The formation energy, density and volume per atom shown here for 16 crystals of space group R-3m are calculated values. GPAW was used, with LDA as the method. No calculation is needed for the mean atomic mass, which is given by the formula.

```
crystal,formation energy (eV/atom),density (g/cm³),mean atomic mass (u),volume per atom (Å³)
KLaS2,-2.02,3.71,60.5,27.060
CsLaS2,-2.01,4.56,84.0,30.576
RbLaS2,-2.01,4.17,72.1,28.747
RbLaSe2,-1.80,4.99,95.6,31.819
Ca2AsCl,-1.79,3.24,47.6,24.430
RbKSn2O3,-1.67,4.71,58.6,20.634
Ca2AsI,-1.61,4.10,70.5,28.574
RbKPb2O3,-1.42,6.37,83.9,21.844
AlPt,-0.79,12.82,111.0,14.383
TaVC2,-0.57,10.95,64.0,9.705
Li7Cu2N3,-0.47,2.91,18.1,10.346
ZnHgS2,-0.38,7.83,82.5,17.501
Bi2Se3,-0.36,8.05,131.0,27.020
VMoC2,-0.24,7.66,42.7,9.266
TaCrC2,-0.24,11.31,64.2,9.434
TaAl,-0.06,10.47,104.0,16.487
```

A tendency can be seen for the volume per atom to be smaller in crystals whose formation energy is higher. This does not hold for every pair. Bi2Se3 has a higher formation energy than AlPt (-0.36 eV/atom against -0.79 eV/atom), but a larger volume per atom (27.020 Å³ against 14.383 Å³).